For 11 crystals that contain iodine, the minimum direct gap, effective hole mass and effective electron mass were computed at the PBE level with CP2K 2026.2. The values are given in the table. Structural relaxation had been performed beforehand with PBEsol. The column for mean atomic mass followed from the composition alone and did not depend on the calculations.

| crystal | minimum direct gap (eV) | mean atomic mass (u) | hole mass (mₑ) | electron mass (mₑ) |
|---|---|---|---|---|
| Cs3RbI2Br2 (R-3m) | 3.982 | 112.23 | 1.9 | 0.36 |
| K3IBr2 (I4/mmm) | 4.069 | 67.33 | 1.2 | 0.37 |
| Li6ICl5 (Cmmm) | 5.801 | 28.82 | 1.0 | 0.43 |
| Li3IBr2 (I4/mmm) | 4.607 | 51.25 | 0.7 | 0.35 |
| Cd2As3I (C2/c) | 1.155 | 96.08 | 0.5 | 0.25 |
| CsPbIBr2 (Amm2) | 1.625 | 125.36 | 0.2 | 0.31 |
| Cs2Pb2IBr2Cl3 (Pmm2) | 1.488 | 107.33 | 0.2 | 0.24 |
| RbTlPb2I6 (P4/mmm) | 1.241 | 146.56 | 0.1 | 0.15 |
| NaTlPb2I6 (P4/mmm) | 1.191 | 140.32 | 0.1 | 0.15 |
| Cs2SnPbI6 (P4/m) | 0.741 | 135.31 | 0.1 | 0.13 |
| CsRbPb2I6 (P4/mmm) | 1.169 | 139.42 | 0.1 | 0.15 |

The data showed a general tendency for the minimum direct gap to be larger where the effective electron mass was larger. The comparison of Cd2As3I with RbTlPb2I6 ran counter to this: an effective electron mass of 0.25 mₑ against 0.15 mₑ came with a minimum direct gap of 1.155 eV against 1.241 eV, so the minimum direct gap of Cd2As3I was smaller.

The mean minimum direct gap was 1.242 eV among the 6 crystals that contain lead and 3.923 eV among the others. The minimum direct gap ranged from 0.741 eV for Cs2SnPbI6 to 5.801 eV for Li6ICl5.